## Table of electron affinity, minimum direct gap and ionisation energy, sheets that contain oxygen

For 7 sheets that contain oxygen, the electron affinity, minimum direct gap and ionisation energy were calculated with PBE in CP2K. The values are given below. Relaxation of the structures had been done with rev-vdW-DF2 in advance.

| crystal | form | electron affinity (eV) | minimum direct gap (eV) | ionisation energy (eV) |
|---|---|---|---|---|
| NiPtO4 | single layer | 6.800 | 0.6 | 7.4 |
| WO2F2 | single layer | 6.794 | 3.0 | 8.8 |
| WBr2O2 | single layer | 6.064 | 0.8 | 6.8 |
| WO2 | 4 layers | 5.084 | 1.6 | 6.2 |
| CdMoTeO6 | 2 layers | 4.908 | 3.2 | 8.0 |
| SnPbO2 | single layer | 2.060 | 2.7 | 4.5 |
| HfSnO3 | single layer | 1.804 | 4.0 | 5.5 |

The minimum direct gap of HfSnO3, 4.0 eV, is the largest minimum direct gap in the table. At the other end stands NiPtO4 with 0.6 eV. Crystals with a larger electron affinity mostly have a smaller minimum direct gap. WO2F2 and WO2 run against this. WO2F2 has the larger electron affinity (6.794 eV against 5.084 eV), but its minimum direct gap, 3.0 eV, is larger than the 1.6 eV of WO2. For NiPtO4 and WO2F2, the electron affinities nearly coincide at 6.800 eV and 6.794 eV, whereas the minimum direct gap is 0.6 eV for NiPtO4 and 3.0 eV for WO2F2.